## Table of substitution energy and maximum gap near the Fermi level for selenium-doped crystals that contain chlorine

Below are 8 selenium-doped crystals that contain chlorine. For each, the substitution energy and maximum gap near the Fermi level were calculated. The calculations used PBE in VASP.

| crystal | crystal structure | defect | substitution energy (eV) | max. gap near the Fermi level (eV) |
|---|---|---|---|---|
| Li4BrCl3 | Cmmm | Se-doped, cell of 32 atoms | 2.7 | 4.431 |
| CsCl | CsCl type | Se-doped, cell of 32 atoms | 3.2 | 3.731 |
| Li3BrCl2 | P3m1 | Se-doped, cell of 48 atoms | 2.8 | 3.720 |
| NaCl | rock salt | Se-doped, cell of 32 atoms | 3.5 | 3.628 |
| Cs2LiCl3 | Cmcm | Se-doped, cell of 24 atoms | 3.1 | 3.335 |
| Na2HCl | C2/m | Se-doped, +0.5% biaxial strain in the (10-10) plane, cell of 36 atoms | 3.3 | 3.266 |
| Cs2BrCl | R-3m | Se-doped, cell of 28 atoms | 3.0 | 3.232 |
| Rb3BrCl2 | P-6m2 | Se-doped, cell of 24 atoms | 2.9 | 3.019 |

For Se-doped NaCl, the substitution energy is 3.5 eV. No other crystal here reaches that. At the other end stands Se-doped Li4BrCl3, with 2.7 eV. No clear trend links the substitution energy to the maximum gap near the Fermi level in these crystals.

The defects are neutral. Their energies are for atoms exchanged with the pure elements.